The table lists the density of states near the Fermi level and substitution energy of 7 cadmium-doped crystals. All values were calculated with PBE in VASP.

```
crystal,crystal structure,defect,DOS within 0.4 eV of the Fermi level (states/eV per atom),substitution energy (eV)
MgB2,P6/mmm,"Cd-doped, cell of 24 atoms",0.22,2.1
Pt,fcc,"Cd-doped, cell of 27 atoms",1.36,-0.7
Al4W,Cm,"Cd-doped, cell of 30 atoms",0.32,1.2
LiAg2,P-3m1,"Cd-doped, cell of 27 atoms",0.27,0.0
LiAg2AsO4,I-42m,"Cd-doped, cell of 32 atoms",0.05,-0.8
Al13Os4,C2/m,"Cd-doped, cell of 34 atoms",0.29,1.7
Al4Cu3,C2/m,"Cd-doped, cell of 35 atoms",0.35,0.7
```

- The density of states near the Fermi level shows no clear trend with the substitution energy.
- The 3 crystals that contain aluminium have a mean substitution energy of 1.2 eV. The others have a mean of 0.2 eV.
- Cd-doped MgB2 has the highest substitution energy, at 2.1 eV, and Cd-doped LiAg2AsO4 the lowest, at -0.8 eV.

The defects are neutral. Their energies are for atoms exchanged with the pure elements.